# The mean nearest-neighbour distance and bulk modulus of crystals that contain calcium

Below you will find 9 crystals that contain calcium, each with its mean nearest-neighbour distance and bulk modulus. These numbers were calculated, not measured: the method is r2SCAN, and the program is the unnamed code.

| crystal | structure | mean nearest-neighbour distance (Å) | bulk modulus (GPa) |
|---|---|---|---|
| Ba3CaTi4O12 | Im-3m | 2.1426 | 183.6 |
| Ca3GeN | Pm-3m | 2.5942 | 60.9 |
| Ca3La3Pb2 | R-3m | 3.5029 | 34.3 |
| CaSn3SeS3 | P4/mmm | 2.9214 | 57.5 |
| CaCd | CsCl type | 3.3057 | 34.7 |
| Ca3In2 | P4/mbm | 3.2387 | 32.5 |
| Ca3GeP | Pm-3m | 2.9063 | 38.4 |
| CaSn3Se2S2 | P4/mmm | 2.9500 | 55.8 |
| Ca3SnO | Pm-3m | 2.6079 | 60.4 |

There is a tendency here: a higher bulk modulus usually goes along with a smaller mean nearest-neighbour distance. Here is one case that does not fit: the bulk modulus is 34.3 GPa for Ca3La3Pb2 and 32.5 GPa for Ca3In2, while the mean nearest-neighbour distance is 3.5029 Å for Ca3La3Pb2 and 3.2387 Å for Ca3In2, so Ca3La3Pb2 has the larger mean nearest-neighbour distance of the two. Of all the crystals in the table, Ca3La3Pb2 has the largest mean nearest-neighbour distance, 3.5029 Å, and Ba3CaTi4O12 has the smallest, 2.1426 Å.